### Calculated distance to the site's neighbours and change in volume per atom for point defects in crystals that contain aluminium

Scope: 13 point defects in crystals that contain aluminium. Quantities: distance to the site's neighbours and change in volume per atom. All were calculated with r2SCAN in VASP.

```
crystal,crystal structure,defect,mean distance to neighbours (Å),change in volume (%)
Al3GaP4,Cc,6.25% C,2.03,-2.994
Al3Ir,P6_3/mmc,25% Co,2.61,-2.232
LaAl2Ru2B,P4/mmm,25% C,2.04,-0.750
Al2InAsP2,P3m1,25% Cd,2.57,-0.641
Al5GaAs6,P3m1,20% Si,2.41,-0.416
Al2GaAs3,P3m1,11.1% Si,2.41,-0.054
Al4Cu15,P4/mmm,6.67% Li,2.60,0.594
ScAlO3,Pnma,25% Hf,2.24,1.028
AlGa2AsP2,P3m1,"Mg-doped, cell of 24 atoms",2.52,1.129
Sr2Al7In,C222,25% Ba,3.56,1.251
Al4Cu,I4/mmm,12.5% Ge,2.78,1.544
Al,fcc,3.7% Cd,2.87,1.650
Na3AlP2,Ibam,6.25% Te,2.84,2.910
```

The trend is positive. Crystals whose distance to the site's neighbours is larger usually show a larger change in volume per atom. Compare Al3Ir with 25% Co and ScAlO3 with 25% Hf. Distance to the site's neighbours: 2.61 Å and 2.24 Å. Change in volume per atom: -2.232 % and 1.028 %. So Al3Ir with 25% Co has the larger distance to the site's neighbours but the smaller change in volume per atom.

The distance to the site's neighbours ranges from 2.03 Å for Al3GaP4 with 6.25% C to 3.56 Å for Sr2Al7In with 25% Ba. A similar distance to the site's neighbours does not mean a similar change in volume per atom. Al3Ir with 25% Co and Al4Cu15 with 6.67% Li show 2.61 Å and 2.60 Å, but -2.232 % and 0.594 %.